Computed substitution energy and distance to the site's neighbours of point defects in crystals that contain copper

Below are 6 point defects in crystals that contain copper with their substitution energy and distance to the site's neighbours. All values are calculated: optPBE-vdW, run in VASP.

| crystal | crystal structure | defect | substitution energy (eV) | mean distance to neighbours (Å) |
|---|---|---|---|---|
| Mg2GaCuSe4 | I-42m | As-doped, cell of 40 atoms | 1.93 | 2.51 |
| MgCu2SiS4 | Pmn2_1 | B-doped, cell of 32 atoms | 1.16 | 1.96 |
| Cu2ZnSnSe4 | I-42m | Sb-doped, cell of 32 atoms | 0.94 | 2.73 |
| Ga3CuAs2Te2 | P-4m2 | Bi-doped, cell of 32 atoms | 0.89 | 2.72 |
| CuAgHgGeTe4 | I-4 | Ga-doped, cell of 32 atoms | -0.63 | 2.68 |
| CuIrGeS4 | Imma | Si-doped, cell of 28 atoms | -0.71 | 2.37 |

The substitution energy ranges from -0.71 eV for Si-doped CuIrGeS4 to 1.93 eV for As-doped Mg2GaCuSe4. I find no clear relation between the substitution energy and the distance to the site's neighbours in this table.